**Comparing films with (100) faces by mean nearest-neighbour distance and surface energy**

The table below lists the mean nearest-neighbour distance and surface energy of 10 films with (100) faces. All values were calculated with MACE-MPA-0 in MACE 0.3.16.

```
crystal,crystal structure,film,mean nearest-neighbour distance (Å),surface energy (J/m²)
Cu2GeSe3(100),Imm2,7.9 Å,2.396,0.289
KIn4(100),I4/mmm,4.9 Å,3.164,0.372
CaLi2(100),I4/mmm,13.3 Å,3.135,0.442
GeSnO4(100),I-4m2,3.9 Å,1.881,0.615
Cu2As(100),P4/nmm,9.4 Å,2.460,0.729
Sc2Ni2Sn(100),P4/mbm,10.7 Å,2.614,1.293
PtSi(100),Pnma,11.3 Å,2.410,1.457
MgZn4O5(100),I-4,10.8 Å,1.971,1.601
TiSi(100),Cmmm,7.2 Å,2.633,1.781
MnFeNi2(100),I-4m2,3.5 Å,2.435,1.935
```

The highest surface energy in the table belongs to MnFeNi2(100) (1.935 J/m²), and the lowest to Cu2GeSe3(100) (0.289 J/m²). There is no clear connection here between the mean nearest-neighbour distance and the surface energy. The crystals Cu2GeSe3(100) and MnFeNi2(100) have nearly the same mean nearest-neighbour distance, 2.396 Å and 2.435 Å, but clearly different values of the surface energy, 0.289 J/m² and 1.935 J/m².